Here you find 13 crystals with the wurtzite structure. For each of them, the band gap and lattice parameter c were calculated with optB86b-vdW in VASP, and the table shows the results.

```
crystal  band gap (eV)  c (Å)
LiCl             5.984  6.217
SiC              2.298  5.070
ZnS              2.099  6.271
AlAs             1.679  6.628
ZnTe             1.132  7.123
CdS              1.057  6.787
ZnO              0.766  5.265
CdSe             0.480  7.105
SiGe             0.392  6.518
GaAs             0.227  6.636
HgS              0.000  6.876
TaN              0.000  6.121
NbN              0.000  6.069
```

The largest lattice parameter c in the table belongs to ZnTe and the smallest lattice parameter c to SiC. For these crystals, knowing the band gap tells you little about the lattice parameter c. Look at the series ZnS 6.271 Å, CdS 6.787 Å, HgS 6.876 Å. One element goes down its group from left to right, and the lattice parameter c increases every time.